Ran 9 crystals that contain barium in CP2K with PBE. The table lists the resulting band gap, density, formation energy and mean nearest-neighbour distance.

| crystal | band gap (eV) | density (g/cm³) | formation energy (eV/atom) | mean nearest-neighbour distance (Å) |
|---|---|---|---|---|
| Ba6SiGeO10 (I-42m) | 3.0 | 5.57 | −2.6510 | 2.1718 |
| BaSc2HfO6 (R32) | 2.9 | 6.14 | −3.2083 | 2.0617 |
| BaCaTi2O6 (R3m) | 2.5 | 4.77 | −3.0864 | 2.0214 |
| Ba3Y2S6 (I4/mmm) | 1.7 | 3.79 | −2.1157 | 2.7500 |
| BaTi3Pb2O9 (Cmmm) | 1.6 | 7.26 | −2.5577 | 2.1584 |
| BaCa2P2 (Cmc2_1) | 0.8 | 3.15 | −1.0941 | 2.9503 |
| BaSrZr2Se6 (P-6m2) | 0.0 | 5.06 | −1.5731 | 2.8822 |
| BaCd (CsCl type) | 0.0 | 5.18 | −0.3494 | 3.7335 |
| Ba2SbI (P4/mmm) | 0.0 | 4.72 | −1.4046 | 3.5174 |

Mean nearest-neighbour distance runs from 2.0214 Å for BaCaTi2O6 up to 3.7335 Å for BaCd. Most crystals here follow one pattern. The larger the mean nearest-neighbour distance, the higher the formation energy. A few break it. Compare Ba6SiGeO10 and BaTi3Pb2O9. Ba6SiGeO10 has the larger mean nearest-neighbour distance, 2.1718 Å against 2.1584 Å. But its formation energy is lower, −2.6510 eV/atom against −2.5577 eV/atom.